The table below lists the calculated density and volume per atom of 9 crystals of two elements, obtained with PBE in GPAW.

```
crystal  structure  density (g/cm³)  volume per atom (Å³)
AgW      CsCl type            14.59                16.597
TaAs       WC type            12.05                17.636
PtS         P4_2/m            10.76                17.535
InCu        P4/mmm             8.34                17.750
Nb2Cu       P4/mmm             7.60                18.166
Sn3C           R3m             6.44                23.740
FeP           Pnma             6.27                11.489
BAs       wurtzite             5.11                13.920
BaAl4       I4/mmm             3.43                23.758
```

- The density ranges from 3.43 g/cm³ for BaAl4 up to 14.59 g/cm³ for AgW.
- Within this table, volume per atom and density show no clear relation.
- Density is the mean atomic mass divided by the volume per atom. With the mass in u and the volume in Å³, multiplying the quotient by 1.6605 gives g/cm³.

Keep in mind that PBE usually overestimates volumes slightly, so the densities come out slightly too low.